### Density of states near the Fermi level and work function of films that contain niobium from calculation

For 10 films that contain niobium, the following table gives the density of states near the Fermi level and work function. These values come from calculations with PBE, carried out in SIESTA 5.4.2. Before these calculations, the crystal structures had been relaxed with a different method, namely LDA.

<table>
<tr><th>crystal</th><th>crystal structure</th><th>film</th><th>DOS within 0.2 eV of the Fermi level (states/eV per atom)</th><th>work function (eV)</th></tr>
<tr><td>NbMnGe(10-10)</td><td>P-62m</td><td>11.0 Å</td><td>0.67</td><td>3.78</td></tr>
<tr><td>Nb2W2Mo(100)</td><td>C2/m</td><td>12.9 Å</td><td>0.61</td><td>3.10</td></tr>
<tr><td>Ba2TiNbS6(10-10)</td><td>P-3m1</td><td>5.8 Å</td><td>0.11</td><td>3.37</td></tr>
<tr><td>NbN(11-20)</td><td>–</td><td>9 Å, Nb at the surface</td><td>0.55</td><td>3.63</td></tr>
<tr><td>NbMo5(010)</td><td>Cmmm</td><td>20.0 Å</td><td>0.65</td><td>4.23</td></tr>
<tr><td>TaNbW2O8(010)</td><td>Cmmm</td><td>10.4 Å</td><td>0.46</td><td>4.58</td></tr>
<tr><td>TiTaNbMo3(010)</td><td>Cmm2</td><td>9.1 Å</td><td>1.01</td><td>4.21</td></tr>
<tr><td>Nb2W7(001)</td><td>–</td><td>14 Å, Nb at the surface</td><td>0.91</td><td>3.25</td></tr>
<tr><td>NbSiC2(10-10)</td><td>P6_3mc</td><td>11.0 Å</td><td>0.32</td><td>3.39</td></tr>
<tr><td>Ta2NbAl9(100)</td><td>C2/m</td><td>20.4 Å</td><td>0.32</td><td>4.10</td></tr>
</table>

- The two ends of the table in density of states near the Fermi level are TiTaNbMo3(010), with 1.01 states/eV per atom, and Ba2TiNbS6(10-10), with 0.11 states/eV per atom, the former having the highest density of states near the Fermi level and the latter the lowest density of states near the Fermi level.
- In this table, the density of states near the Fermi level and the work function show no clear relation to each other.
- Grouping the table in two, the 3 crystals that contain molybdenum reach a mean density of states near the Fermi level of 0.76 states/eV per atom, and the other crystals one of 0.48 states/eV per atom.